### Crystals of space group R-3m, calculated density, formation energy and mean nearest-neighbour distance

VASP calculations with r2SCAN gave the density, formation energy and mean nearest-neighbour distance of the 7 crystals of space group R-3m set out in the table. The mean atomic mass given in the table is simply taken from the formula of each crystal.

```
crystal  mean atomic mass (u)  density (g/cm³)  formation energy (eV/atom)  mean nearest-neighbour distance (Å)
Sc3AlN4                    27             4.24                       -1.97                               2.1884
ScAgF4                     38             4.85                       -3.19                               2.1530
ScInS2                     56             4.09                       -1.51                               2.7378
TiMo                       72             7.37                        0.20                               2.6793
Hf5Si4N                   102             9.77                       -0.72                               2.5620
In6Se                     110             5.37                       -0.08                               2.6813
HfPd3                     124            13.11                       -0.89                               2.7872
```

For mean nearest-neighbour distance, the extremes are HfPd3 at 2.7872 Å and ScAgF4 at 2.1530 Å, the former being the largest and the latter the smallest in the set. By and large, the mean atomic mass rises with the mean nearest-neighbour distance. Crystals whose mean nearest-neighbour distance is larger tend to have a mean atomic mass that is higher. It does not hold for ScInS2 against Hf5Si4N: mean nearest-neighbour distance 2.7378 Å against 2.5620 Å, but mean atomic mass 56 u against 102 u, so the mean atomic mass of ScInS2 is lower.